Below are 10 crystals that contain sulfur with their formation energies. The values come from calculations with PBEsol, run in GPAW 26.7.0. Unlike the other values, the mean atomic mass follows directly from the formula. Some of these crystals exist only on paper. Calculations of this kind do not show which ones can be made.

```
crystal	structure	formation energy (eV/atom)	mean atomic mass (u)
Zn2SeS	R3m	-0.74	60
ZnCu2SnSe2S2	P1	-0.43	67
Li3VS4	P-43m	-1.08	25
Zn2PbS3	P-3m1	-0.52	72
Zn3TeS2	Cmc2_1	-0.66	65
Mg6WSO12	R-3	-2.32	28
K7NaS4	P-43m	-1.07	35
Sn4Pb4TeSe3S4	R3m	-0.46	112
Hg5TeSe2S2	C222	-0.20	135
Sn2Pb2TeSeS2	Pc	-0.44	115
```

The formation energy ranges from -2.32 eV/atom for Mg6WSO12 to -0.20 eV/atom for Hg5TeSe2S2. In general, the higher the mean atomic mass, the higher the formation energy. Sn4Pb4TeSe3S4 and ZnCu2SnSe2S2 go against this. The mean atomic mass of Sn4Pb4TeSe3S4 is higher, 112 u against 67 u. Yet its formation energy is lower, -0.46 eV/atom against -0.43 eV/atom. The mean formation energy is -0.45 eV/atom for the 5 crystals that contain selenium and -1.13 eV/atom for the rest.